# Computed data for point defects in crystals that contain phosphorus: distance to the site's neighbours and change in volume per atom

The table lists the calculated distance to the site's neighbours and change in volume per atom of 14 point defects in crystals that contain phosphorus, obtained with PBEsol in VASP.

```
crystal    crystal structure                                                              defect  mean distance to neighbours (Å)  change in volume (%)
GaB5As3P3               P3m1                                          Zn-doped, cell of 36 atoms                             2.26                  2.82
InP                 wurtzite                                          Se-doped, cell of 36 atoms                             2.71                  1.37
Ti2SbP              P6_3/mmc                                          Sn-doped, cell of 32 atoms                             2.82                  0.07
PdP2                    Pa-3                                                              25% Ag                             2.48                  3.16
AlIn4P5                  R3m                                                              20% Ge                             2.58                  3.13
CoP3                    Im-3                                          Ru-doped, cell of 32 atoms                             2.29                  1.87
Mg3P2                  Pn-3m                                                              25% Se                             2.82                  2.42
In6As5P                   Pm                                          Sb-doped, cell of 24 atoms                             2.76                  1.76
In3SbP2                 P3m1  Ge-doped, +2% biaxial strain in the (0001) plane, cell of 24 atoms                             2.62                 −0.33
GaIn2BiP2               P3m1                      25% Se, −1% biaxial strain in the (0001) plane                             2.68                  3.27
GaInAsP                   Cm                                                            12.5% Pb                             2.75                  2.60
B3PN2                     Cm                                           S-doped, cell of 36 atoms                             1.89                  3.45
In5As4P                  I-4                                                              25% Te                             2.91                  8.16
Al6SbAs4P               C222                                                            6.25% Te                             2.69                  0.78
```

In5As4P with 25% Te has the largest change in volume per atom in the table (8.16 %), and Ge-doped In3SbP2 has the smallest change in volume per atom (−0.33 %). In this set, the distance to the site's neighbours does not follow the change in volume per atom in any clear way. The mean change in volume per atom is 0.17 % for the 3 crystals that contain antimony and 3.09 % for the others.